The band gap and effective electron mass of crystals of three elements

Listed below are 12 crystals of three elements together with their band gap and effective electron mass, as calculated with PBE using CP2K 2026.2. The column with the mean atomic mass is derived from the formula and not from any calculation.

| crystal | structure | band gap (eV) | mean atomic mass (u) | electron mass (mₑ) |
|---|---|---|---|---|
| MnCuO2 | P-1 | 0.8 | 38 | 0.90 |
| YNbO4 | Pmc2_1 | 2.8 | 41 | 2.91 |
| Sc2InN3 | Immm | 1.1 | 41 | 0.42 |
| Sc5InN6 | P2/m | 0.5 | 35 | 0.28 |
| LuNbO4 | Cmmm | 2.2 | 55 | 0.88 |
| NbAg3O4 | C2/c | 1.1 | 60 | 3.18 |
| LiIO4 | I4_1/a | 2.2 | 33 | 0.66 |
| Zr3HfS8 | P1 | 0.8 | 59 | 0.62 |
| SrTiO3 | P6_3/mmc | 1.8 | 37 | 0.66 |
| Ba2SO | P3m1 | 2.3 | 81 | 0.39 |
| NaLiSe | half-Heusler | 2.3 | 36 | 0.25 |
| OsTeSe | Pmn2_1 | 0.7 | 132 | 0.41 |

The effective electron mass ranges from 0.25 mₑ for NaLiSe to 3.18 mₑ for NbAg3O4. The values in the table reveal no clear connection between effective electron mass and band gap. The mean effective electron mass is 2.32 mₑ among the 3 crystals that contain niobium and 0.51 mₑ among the others.